Table of band gaps for crystals that contain sulfur

The values below are band gaps of 12 crystals that contain sulfur, computed with r2SCAN as implemented in the unnamed plane-wave code. The mean atomic mass requires no calculation beyond the formula itself.

| crystal | mean atomic mass (u) | band gap (eV) |
|---|---|---|
| Li2S (Pn-3m) | 15 | 3.4 |
| SiS3 (Cu3Au type) | 31 | 0.0 |
| TiS2 (CdI2 type) | 37 | 0.1 |
| Zn2S3 (P-3m1) | 45 | 0.0 |
| ZnS (P6/mmm) | 49 | 0.0 |
| NaGdS2 (R-3m) | 61 | 2.3 |
| RuS (I4mm) | 67 | 0.0 |
| Zr3S2 (R32) | 68 | 0.0 |
| WS2 (P-3m1) | 83 | 1.4 |
| Cd2S (P3m1) | 86 | 0.3 |
| Bi2S2O (P4/nmm) | 100 | 1.2 |
| PbS (C2/m) | 120 | 2.1 |

In this table, band gap and mean atomic mass show no clear relation.